**Summary of volume per atom and density for crystals that contain sulfur**

For 8 crystals that contain sulfur, the volume per atom and density were calculated with PBE+rVV10, using VASP 6.6.1. The results are given in the table below. Unlike the other columns, the mean atomic mass comes from the formula alone, not from the calculations.

| crystal | structure | volume per atom (Å³) | mean atomic mass (u) | density (g/cm³) |
|---|---|---|---|---|
| HgS | zinc blende | 26.5 | 116.33 | 7.30 |
| TmS | rock salt | 21.2 | 100.50 | 7.85 |
| PtS2 | CdI2 type | 19.1 | 86.40 | 7.53 |
| TaS2 | P6_3/mmc | 19.6 | 81.69 | 6.92 |
| TaS2 | CdI2 type | 19.6 | 81.69 | 6.91 |
| HfS2 | CdI2 type | 22.7 | 80.87 | 5.93 |
| CdS | wurtzite | 25.7 | 72.23 | 4.67 |
| ZnS | wurtzite | 19.9 | 48.72 | 4.06 |

The volume per atom does not follow the density in any clear way across this set. The relation used here is simple. Density is the mean atomic mass divided by the volume per atom, and with u and Å³ as units the conversion factor to g/cm³ is 1.6605. Of the crystals in the table, HgS has the largest volume per atom, at 26.5 Å³, and PtS2 has the smallest, at 19.1 Å³.